The table lists the calculated band gap, effective electron mass, volume per atom and formation energy of 16 crystals of four elements, obtained with r2SCAN+D3(BJ) in the unnamed plane-wave code.

```
crystal	band gap (eV)	electron mass (mₑ)	volume per atom (Å³)	formation energy (eV/atom)
Al2CuAgS4 (I-42m)	1.9	0.251	19.393	-0.9530
LaAl2BiO6 (P4_2/mcm)	3.4	0.486	10.703	-2.9799
AlGaInN3 (Cc)	2.2	0.209	12.123	-0.8306
SrMgTi2O6 (Fm-3m)	2.4	0.604	11.395	-3.1375
MgZnCdO3 (Cm)	1.1	0.215	13.032	-1.8716
ZnAg2SiS4 (Pmn2_1)	1.9	0.231	20.388	-0.6525
Zn4Te2SeS (P3m1)	1.0	0.159	24.361	-0.6722
BaScIO2 (Cmcm)	3.5	0.634	24.009	-3.0794
Zn2AlCuS4 (I-42m)	2.3	0.221	18.671	-1.0259
ThCa2HfBr12 (Pmm2)	1.6	1.353	28.371	-2.0806
AlGa2In3N6 (Cm)	1.1	0.129	13.087	-0.5142
BaSrHf2O6 (Pmc2_1)	4.3	0.505	14.069	-3.6879
ZnIn2SiO6 (I4/m)	1.2	0.269	10.194	-1.9158
Rb4CdAsP (R3m)	0.9	0.271	40.783	-0.4844
AlGa2In3P6 (Cm)	1.6	0.236	22.636	-0.4451
MgBiSbO6 (P4_2nm)	0.8	0.253	11.844	-1.7156
```

- The effective electron mass is largest for ThCa2HfBr12 (1.353 mₑ) and smallest for AlGa2In3N6 (0.129 mₑ).
- A larger effective electron mass mostly goes with a lower formation energy.
- Compared with MgZnCdO3, Rb4CdAsP has the larger effective electron mass (0.271 mₑ against 0.215 mₑ), yet its formation energy is higher, at −0.4844 eV/atom against −1.8716 eV/atom.